Table below has 8 crystals that contain cobalt. Columns: Fermi velocity, degree of spin polarisation near the Fermi level and mean nearest-neighbour distance. All values calculated with PBEsol in GPAW.

```
crystal	mean Fermi velocity (×10⁵ m/s)	degree of spin polarisation (%)	mean nearest-neighbour distance (Å)
CoRu2 (fluorite)	3.16	13	2.3953
FeCo (Imma)	3.78	57	2.4221
AlCo2Ni (Pmmm)	2.04	67	2.4581
CoNi2Pd (F-43m)	2.15	75	2.4822
Co2WSi (Heusler)	2.01	47	2.4887
Co2NiRu (Cmmm)	2.90	17	2.5094
NbCoNiRu (Pmmm)	3.02	1	2.6056
CoPt (WC type)	3.74	63	2.6160
```

Degree of spin polarisation near the Fermi level runs from 1 % for NbCoNiRu up to 75 % for CoNi2Pd. Fermi velocity and degree of spin polarisation near the Fermi level do not follow each other here in any clear way. Of these crystals, 3 contain ruthenium. Their degrees of spin polarisation near the Fermi level average 10 %, against 62 % for the others.